Results for crystals that contain gallium: band gaps

Below are the band gaps of 12 crystals that contain gallium. They were calculated, not measured. The method was RPBE, and the program was SIESTA 5.4.2. The geometries come from a prior relaxation with PBE. Mean atomic masses come from the formulas alone. No calculation was needed for them.

| crystal | structure | mean atomic mass (u) | band gap (eV) |
|---|---|---|---|
| LaGaNi2Si | I4mm | 70.82 | 0.00 |
| Ga3As2N | I-4m2 | 62.17 | 0.00 |
| Al2Ga5N7 | R-3m | 35.76 | 1.09 |
| Al4GaAs5 | Imm2 | 55.23 | 1.62 |
| GaInN2 | Pmn2_1 | 53.14 | 0.47 |
| Al4Ga4As5PN2 | Cm | 51.28 | 0.52 |
| Ga2Fe3Co3Ni2 | P4mm | 60.12 | 0.00 |
| LiGaSeS | P3m1 | 46.92 | 1.01 |
| GaCu6Pt | P4/mmm | 80.76 | 0.00 |
| GaTlSe2 | I4/mcm | 108.01 | 0.65 |
| YAl2Ga4InN8 | Cm | 40.54 | 1.78 |
| GaIn3O6 | R3 | 51.02 | 1.20 |

Taken together, the 4 crystals that contain aluminium average 1.25 eV in band gap. The remaining crystals average 0.42 eV. The table shows a tendency. A larger band gap usually comes with a lower mean atomic mass.

GaTlSe2 and Ga2Fe3Co3Ni2 go against this tendency. GaTlSe2 has the larger band gap, 0.65 eV against 0.00 eV. Yet its mean atomic mass is higher, 108.01 u against 60.12 u. The tendency also fails for Al4GaAs5 relative to LiGaSeS. Here Al4GaAs5 is the crystal with the larger band gap, 1.62 eV as opposed to 1.01 eV. Its mean atomic mass, however, is higher than that of LiGaSeS, with 55.23 u as opposed to 46.92 u.